The table below lists 11 crystals that contain carbon with their longitudinal speed of sound, volume per atom, shear modulus and bulk modulus, all calculated with revPBE in SIESTA.

| crystal | structure | longitudinal speed of sound (km/s) | volume per atom (Å³) | shear modulus (GPa) | bulk modulus (GPa) |
|---|---|---|---|---|---|
| SiC | zinc blende | 12.185 | 10.697 | 188.30 | 212 |
| SiC | P6_3mc | 12.138 | 10.657 | 189.01 | 211 |
| TiC | rock salt | 9.947 | 10.328 | 176.49 | 241 |
| TiNbC2 | P4/mmm | 9.325 | 10.916 | 204.61 | 272 |
| ZrTiC2 | P4/mmm | 8.796 | 11.892 | 163.63 | 222 |
| ZrC | rock salt | 8.180 | 13.212 | 162.87 | 217 |
| TiTaC2 | P4/mmm | 7.701 | 10.866 | 215.24 | 286 |
| TiWC2 | P4/mmm | 7.631 | 10.388 | 215.09 | 308 |
| HfC | rock salt | 6.231 | 12.768 | 182.54 | 238 |
| Ge3C | P-4m2 | 5.500 | 18.313 | 57.25 | 81 |
| SnCO4 | I-4 | 4.134 | 13.441 | 19.45 | 43 |

The bulk modulus is highest for TiWC2 (308 GPa) and lowest for SnCO4 (43 GPa). On the whole, the bulk modulus goes up with the shear modulus: where the shear modulus is higher, the bulk modulus is mostly higher too. The trend does not hold for SiC (P6_3mc) and TiC. The shear modulus is 189.01 GPa for SiC (P6_3mc) and 176.49 GPa for TiC, while the bulk modulus is 211 GPa for SiC (P6_3mc), which is lower than the 241 GPa of TiC.